# Crystals of space group P-43m that contain selenium: density, minimum optical phonon frequency and volume per atom

Here are 8 crystals of space group P-43m that contain selenium, with their density, minimum optical phonon frequency and volume per atom as calculated with MACE-MPA-0 using MACE 0.3.16.

```
crystal	density (g/cm³)	min. optical phonon at Γ (cm⁻¹)	volume per atom (Å³)
Zr3TiSe8	5.54	48	23.83
NaHfCu3Se4	5.39	59	24.23
Zr3HfSe8	6.17	47	24.30
Zn4TeSe3	5.14	55	25.26
Mg4TeSe3	3.34	69	28.73
Rb4SeS4	2.83	31	35.84
Rb4HfSe4	4.11	34	37.52
Rb4ZrSe4	3.65	32	37.88
```

Rb4ZrSe4 tops the list for volume per atom with 37.88 Å³, while Zr3TiSe8 comes last with 23.83 Å³. As a rule, the volume per atom falls as the density rises in this table.

Not every pair fits. With a density of 4.11 g/cm³, Rb4HfSe4 is ahead of Mg4TeSe3 at 3.34 g/cm³, but its volume per atom of 37.52 Å³ is larger than the 28.73 Å³ of Mg4TeSe3. Why would Rb4HfSe4 be denser than Mg4TeSe3 when its atoms take up more space? Its mean atomic mass is 92.92 u, against 57.72 u for Mg4TeSe3, and that accounts for the difference. The comparison of Rb4ZrSe4 with Rb4SeS4 runs against the trend as well. Although Rb4ZrSe4 has the higher density (3.65 g/cm³ versus 2.83 g/cm³), the volume per atom of Rb4ZrSe4, at 37.88 Å³, is larger than the 35.84 Å³ found for Rb4SeS4. Despite the larger volume per atom of Rb4ZrSe4, its density exceeds that of Rb4SeS4. The reason is that its atoms average 83.22 u, compared with 61.01 u for Rb4SeS4. Among the 3 crystals that contain rubidium, the mean volume per atom is 37.08 Å³. For all the others it is 25.27 Å³.